This table holds mean nearest-neighbour distance, formation energy and minimum optical phonon frequency for 15 crystals of space group P-6m2 that contain copper. The calculations used MACE-MPA-0 as implemented in MACE 0.3.16. The column with mean atomic mass needs no calculation. The formula fixes it.

```
crystal     mean nearest-neighbour distance (Å)  mean atomic mass (u)  formation energy (eV/atom)  min. optical phonon at Γ (cm⁻¹)
AlCu2BC2                                   2.02                  31.5                       0.799                           -375.3
MgCuS2                                     2.36                  38.0                      -0.572                           -215.0
NiCu2Se3                                   2.35                  70.4                      -0.103                            -97.0
Sc2CuPbO6                                  2.05                  45.7                      -2.109                            -92.3
FeCu2Se3                                   2.38                  70.0                      -0.048                            -87.3
V6CoCu                                     2.58                  53.5                       0.109                            -85.0
Cr6CoCu                                    2.42                  54.3                       0.280                            -74.9
GaInCo2Cu2                                 2.44                  71.6                       0.089                            -45.6
Cu3SeS2                                    2.28                  55.6                      -0.172                            -33.9
In2CuSnO6                                  2.03                  50.8                      -1.380                            -32.5
Cu3Au3Sn2                                  2.78                 127.4                       0.004                             28.5
LiIn2Cu3                                   2.56                  71.2                       0.064                             34.1
Ga2Cu3Ag3                                  2.72                  81.7                       0.015                             42.3
Co2NiCu                                    2.48                  60.0                       0.066                             85.9
CdCu2Sn                                    2.62                  89.6                       0.071                             88.6
```

The minimum optical phonon frequency and the mean atomic mass mostly go together: a higher minimum optical phonon frequency usually means a higher mean atomic mass. Compare In2CuSnO6 and NiCu2Se3. In2CuSnO6 has a higher minimum optical phonon frequency (-32.5 cm⁻¹, against -97.0 cm⁻¹ for NiCu2Se3), but a lower mean atomic mass (50.8 u, against 70.4 u). Of the crystals, 3 contain tin. Their mean minimum optical phonon frequency is 28.2 cm⁻¹, against -78.7 cm⁻¹ for the others. CdCu2Sn has the highest minimum optical phonon frequency, at 88.6 cm⁻¹. AlCu2BC2 has the lowest minimum optical phonon frequency, at -375.3 cm⁻¹.

A minus sign in the frequency column marks an imaginary frequency. Such a frequency means that this form of the structure is not stable.